**Bulk modulus, density, volume per atom and shear modulus for a set of crystals that contain yttrium**

The table below holds the bulk modulus, density, volume per atom and shear modulus for 9 crystals that contain yttrium. All values are computed with PET-OMat-S+D3(BJ) in UPET.

<table>
<tr><th>crystal</th><th>bulk modulus (GPa)</th><th>density (g/cm³)</th><th>volume per atom (Å³)</th><th>shear modulus (GPa)</th></tr>
<tr><td>YAlIn2N4 (Ama2)</td><td>134.0</td><td>5.645</td><td>14.76</td><td>49.71</td></tr>
<tr><td>YTaCl8 (P2)</td><td>11.0</td><td>3.289</td><td>27.94</td><td>4.97</td></tr>
<tr><td>YScN2 (I4_1/amd)</td><td>175.7</td><td>5.228</td><td>12.85</td><td>134.98</td></tr>
<tr><td>LaYV2O8 (I-4m2)</td><td>120.0</td><td>4.399</td><td>14.40</td><td>39.91</td></tr>
<tr><td>YAlIn2N4 (P1)</td><td>135.2</td><td>5.662</td><td>14.72</td><td>51.03</td></tr>
<tr><td>Y2ScInN4 (R3m)</td><td>169.0</td><td>6.216</td><td>13.14</td><td>104.01</td></tr>
<tr><td>YSc2InN4 (Pmm2)</td><td>182.7</td><td>5.849</td><td>12.41</td><td>119.12</td></tr>
<tr><td>Y4AlGaN6 (R3)</td><td>123.9</td><td>4.888</td><td>15.19</td><td>36.43</td></tr>
<tr><td>YSc3Al2N6 (C2)</td><td>172.6</td><td>4.564</td><td>10.97</td><td>117.17</td></tr>
</table>

In this table YScN2 reaches the highest shear modulus, 134.98 GPa, while YTaCl8 has the lowest shear modulus, 4.97 GPa. On the whole, a higher shear modulus goes with a higher bulk modulus in this table. Compare YScN2 with YSc2InN4. With 134.98 GPa against 119.12 GPa, YScN2 has a higher shear modulus, yet its bulk modulus of 175.7 GPa is lower than the 182.7 GPa of YSc2InN4. The 4 crystals that contain scandium have a mean shear modulus of 118.82 GPa, the others one of 36.41 GPa.